MACE-MPA-0 calculations in MACE supply the volume per atom and density for the 8 crystals that contain germanium of this table. The mean atomic mass is derived from the formula alone.

\begin{tabular}{lrrrr}
\hline
crystal & structure & volume per atom (Å³) & density (g/cm³) & mean atomic mass (u) \\
\hline
ZrHfGe2O8 & Amm2 & 10.9 & 6.868 & 45 \\
SrGeSe3 & cubic perovskite & 27.1 & 4.871 & 79 \\
Na2Ge2Se5 & Cmcm & 28.9 & 3.742 & 65 \\
SiGe & C2/c & 21.7 & 3.848 & 50 \\
W2Si3Ge & Amm2 & 13.9 & 10.433 & 87 \\
ZnGeBi2O6 & R3 & 12.8 & 8.433 & 65 \\
Li3Ge & Fm-3m & 15.1 & 2.568 & 23 \\
Ti2VSi4Ge2 & C222 & 14.2 & 5.248 & 45 \\
\hline
\end{tabular}

The largest volume per atom is found for Na2Ge2Se5 and the smallest for ZrHfGe2O8, with 28.9 Å³ and 10.9 Å³. The volume per atom mostly falls as the density rises across the table. One exception is SrGeSe3. It has a higher density than Li3Ge, 4.871 g/cm³ against 2.568 g/cm³, but a larger volume per atom, 27.1 Å³ against 15.1 Å³. The larger volume per atom of SrGeSe3 would lower its density, but its atoms are heavier on average: 79 u against 23 u for Li3Ge. As density is mean atomic mass over volume per atom, this makes SrGeSe3 denser than Li3Ge.